**Calculated density, volume per atom and band gap for crystals that contain oxygen**

Listed are 10 crystals that contain oxygen with their density, volume per atom and band gap, as calculated in Quantum ESPRESSO with PBE+U. The mean atomic mass was not calculated but followed from the formula.

```json
[
  {"crystal": "SrTiO3", "structure": "R3m", "density (g/cm³)": 4.92, "volume per atom (Å³)": 12.396, "band gap (eV)": 2.19, "mean atomic mass (u)": 36.7},
  {"crystal": "BaTi2PbO6", "structure": "I4mm", "density (g/cm³)": 6.39, "volume per atom (Å³)": 13.941, "band gap (eV)": 2.46, "mean atomic mass (u)": 53.6},
  {"crystal": "NaTi2BiO6", "structure": "P4mm", "density (g/cm³)": 5.21, "volume per atom (Å³)": 13.513, "band gap (eV)": 2.94, "mean atomic mass (u)": 42.4},
  {"crystal": "KLaTi2O6", "structure": "Fm-3m", "density (g/cm³)": 5.03, "volume per atom (Å³)": 12.215, "band gap (eV)": 2.12, "mean atomic mass (u)": 37.0},
  {"crystal": "Mg3ZnO4", "structure": "Pm-3m", "density (g/cm³)": 4.30, "volume per atom (Å³)": 9.771, "band gap (eV)": 2.48, "mean atomic mass (u)": 25.3},
  {"crystal": "MgZnO2", "structure": "Pmn2_1", "density (g/cm³)": 4.11, "volume per atom (Å³)": 12.277, "band gap (eV)": 2.10, "mean atomic mass (u)": 30.4},
  {"crystal": "HfTiO4", "structure": "Cmmm", "density (g/cm³)": 6.79, "volume per atom (Å³)": 11.837, "band gap (eV)": 2.31, "mean atomic mass (u)": 48.4},
  {"crystal": "Sr2TiSnO6", "structure": "Fm-3m", "density (g/cm³)": 5.55, "volume per atom (Å³)": 13.103, "band gap (eV)": 2.93, "mean atomic mass (u)": 43.8},
  {"crystal": "Ba2TiPbO6", "structure": "Fm-3m", "density (g/cm³)": 7.10, "volume per atom (Å³)": 14.627, "band gap (eV)": 1.19, "mean atomic mass (u)": 62.6},
  {"crystal": "SrTiO3", "structure": "I4/mcm", "density (g/cm³)": 4.93, "volume per atom (Å³)": 12.364, "band gap (eV)": 2.31, "mean atomic mass (u)": 36.7}
]
```

In density, the table spanned 4.11 g/cm³ (MgZnO2) to 7.10 g/cm³ (Ba2TiPbO6). On the whole, a higher density went with a higher mean atomic mass in this table. Mg3ZnO4 and MgZnO2 did not fit the tendency. Mg3ZnO4 had the higher density, 4.30 g/cm³ against 4.11 g/cm³, and still the lower mean atomic mass, 25.3 u against 30.4 u. Volume per atom explains why MgZnO2 was less dense than Mg3ZnO4 even with heavier atoms. Each atom of MgZnO2 occupied 12.277 Å³, each atom of Mg3ZnO4 only 9.771 Å³, and density is the mean atomic mass divided by the volume per atom.